# Crystals that contain germanium: transverse speed of sound, longitudinal speed of sound, estimated Vickers hardness and minimum direct gap

Below are 7 crystals that contain germanium. Their transverse speed of sound, longitudinal speed of sound, estimated Vickers hardness and minimum direct gap were calculated with PBEsol. The program was the unnamed code.

```
crystal,structure,transverse speed of sound (km/s),longitudinal speed of sound (km/s),estimated Vickers hardness (GPa),minimum direct gap (eV)
Ge3C5,P-43m,5.7,9.02,27.55,1.60
Si4GeC5,I-4m2,6.8,10.88,26.94,1.47
GeC,wurtzite,5.1,8.12,23.17,2.89
Ge2SnN4,Imma,4.5,7.53,20.88,0.72
Si5GeN8,I-4,5.9,10.53,20.68,3.76
Ge3N4,I-43d,4.2,7.48,15.09,1.87
Si2Ge3SnN8,Pm,3.8,7.56,10.62,2.23
```

The longitudinal speed of sound and the transverse speed of sound tend to rise together. There may be exceptions. Compare Si2Ge3SnN8 with Ge2SnN4. Si2Ge3SnN8 has a longitudinal speed of sound of 7.56 km/s, Ge2SnN4 one of 7.53 km/s. Still, Si2Ge3SnN8 has a lower transverse speed of sound, with 3.8 km/s against 4.5 km/s. No crystal in the table has a transverse speed of sound above that of Si4GeC5, which is 6.8 km/s. No crystal has one below that of Si2Ge3SnN8, which is 3.8 km/s.